Each row is one of 7 crystals of space group I-4, and the columns give its elastic constant C11, Debye temperature, Poisson's ratio and maximum zone-centre phonon frequency without LO shift as calculated with MACE-MPA-0+D3(BJ) using MACE 0.3.16.

| crystal | C11 (GPa) | elastic Debye temperature (K) | Poisson's ratio | max. phonon at Γ, no LO shift (cm⁻¹) |
|---|---|---|---|---|
| NaLiIn2Se4 | 43.67 | 169.4 | 0.3677 | 335.71 |
| Zn4SiGeO8 | 148.20 | 412.0 | 0.3605 | 855.69 |
| Ba2SiGeN4 | 237.87 | 382.7 | 0.3162 | 835.71 |
| Hf2SiGeO8 | 422.37 | 548.5 | 0.3097 | 820.38 |
| Ca2SiGeN4 | 317.80 | 570.4 | 0.2963 | 805.99 |
| Sr2SiGeN4 | 303.70 | 528.3 | 0.2720 | 847.77 |
| Mg2SiGeN4 | 255.97 | 723.2 | 0.2680 | 802.97 |

Among these crystals, Mg2SiGeN4 has the lowest Poisson's ratio (0.2680) and NaLiIn2Se4 the highest (0.3677). In most cases a crystal with a higher Poisson's ratio than another has a lower Debye temperature. Ba2SiGeN4 and Zn4SiGeO8 break the rule: Zn4SiGeO8 has a higher Poisson's ratio (0.3605 against 0.3162) and still a higher Debye temperature (412.0 K against 382.7 K).